### Crystals that contain selenium: minimum direct gaps

Below are 13 crystals that contain selenium. Their minimum direct gaps were calculated using LDA as implemented in Quantum ESPRESSO 7.5. The geometries used here come from an earlier relaxation with rev-vdW-DF2. The mean atomic mass column is derived from the formula and is not a result of the runs.

```
crystal,mean atomic mass (u),minimum direct gap (eV)
Ge4Te2SeS (Pm),82,0.56
W2Mo2Te7Se (Pm),128,0.77
MoTeSe (P-3m1),101,1.23
Mo4Se7S (Pm),81,1.07
Pb4TeSeS2 (Pm),137,0.50
WMoTe2Se2 (P3m1),115,1.12
ZrSn3Se5S3 (P3m1),78,0.79
CdPbSe2 (P3m1),119,0.95
Ge2SeS (Pmc2_1),64,1.02
Ge7SnSe6S2 (Pm),73,0.80
Ti2Tl2AsPSe10 (Cm),88,0.65
SnPbSeS (Amm2),109,0.58
Ge4TeSeS2 (Pm),70,0.65
```

Of these crystals, MoTeSe has the largest minimum direct gap, at 1.23 eV, whilst Pb4TeSeS2 has the smallest minimum direct gap, at 0.50 eV. In this table there is no clear relation between mean atomic mass and minimum direct gap.

Of the crystals listed, 4 contain molybdenum. Their mean minimum direct gap is 1.05 eV, compared with 0.72 eV for the rest. For Ge4Te2SeS and Mo4Se7S the mean atomic mass is almost equal (82 u, 81 u), whereas the minimum direct gap is 0.56 eV for one and 1.07 eV for the other.